The table below gives calculated minimum direct gap and volume per atom for 9 crystals of three elements, obtained with RPBE as implemented in SIESTA 5.4.2. The mean atomic mass is not a calculated result. It follows directly from the chemical formula.

| crystal | minimum direct gap (eV) | volume per atom (Å³) | mean atomic mass (u) |
|---|---|---|---|
| LiBS2 (I-42d) | 2.73 | 15.45 | 20.5 |
| ZnSeO4 (Cmcm) | 1.68 | 13.35 | 34.7 |
| AgBS2 (I-42d) | 2.46 | 16.94 | 45.7 |
| LiTaO3 (R-3) | 4.49 | 11.91 | 47.2 |
| MgCdS2 (P3m1) | 2.12 | 25.36 | 50.2 |
| NaSnP (P6_3mc) | 0.83 | 27.57 | 57.6 |
| In2CdO4 (spinel) | 0.91 | 15.12 | 58.0 |
| SrHfO3 (cubic perovskite) | 4.08 | 14.55 | 62.8 |
| Mn2BiBr (P-6m2) | 0.55 | 26.49 | 99.7 |

Crystals with a larger volume per atom generally have a smaller minimum direct gap, although the pattern is not without exceptions. One counter-example is LiBS2, whose volume per atom of 15.45 Å³ is larger than the 13.35 Å³ of ZnSeO4. Even so, its minimum direct gap is larger, at 2.73 eV compared with 1.68 eV. LiTaO3 has the largest minimum direct gap of all entries, at 4.49 eV. At the other end is Mn2BiBr, with 0.55 eV.